We report change in volume per atom and distance to the site's neighbours of 18 point defects in crystals that contain indium, all computed with PET-OMAD-S using UPET.

```
crystal       crystal structure                                                             defect  change in volume (%)  mean distance to neighbours (Å)
Al2In3As3P2                  Cm                                                            16.7% S                -0.931                            2.521
GaIn5As4P2                   Cm                                         Zn-doped, cell of 24 atoms                -2.143                            2.415
AlGaIn2P4                    Cm  Zn-doped, −2% biaxial strain in the (001) plane, cell of 32 atoms                -0.089                            2.343
GaInCu2Se4                  I-4                                         Pb-doped, cell of 32 atoms                 4.575                            2.863
GaIn4As5                    R3m                                         Hg-doped, cell of 30 atoms                -0.263                            2.608
SrIn2                  P6_3/mmc                                         Ca-doped, cell of 24 atoms                -1.091                            3.548
AlGa2InP4                 I-42m                                         Cd-doped, cell of 32 atoms                -0.143                            2.507
GaIn3N4                      Pm                                         Si-doped, cell of 32 atoms                -1.224                            1.806
Al2In3As2P3                  Cm                                                           16.7% Si                 0.885                            2.541
Sc3InN4                    P2/c                                                           8.33% Ca                 1.649                            2.328
LiInSn             half-Heusler                                         Pb-doped, cell of 24 atoms                 1.659                            2.987
In3SbAs2                   P3m1                                         Si-doped, cell of 24 atoms                -2.122                            2.561
AlGa2InAs2N2               Pmm2                                                           12.5% Hg                 1.471                            2.356
AlGaInAs3                  Pmm2                                                           12.5% Zn                -0.134                            2.446
In2AsP                     P3m1                                         Si-doped, cell of 36 atoms                -0.111                            2.548
In6AsP5                    P3m1                                         Ge-doped, cell of 36 atoms                 0.685                            2.579
Ga2In2AsP3                  R3m                                         Si-doped, cell of 32 atoms                 0.349                            2.442
MgIn7                     Fm-3m                                         Cd-doped, cell of 32 atoms                 0.286                            3.279
```

The distance to the site's neighbours ranges from 1.806 Å for Si-doped GaIn3N4 to 3.548 Å for Ca-doped SrIn2. Sorting by change in volume per atom reveals no consistent pattern in the distance to the site's neighbours.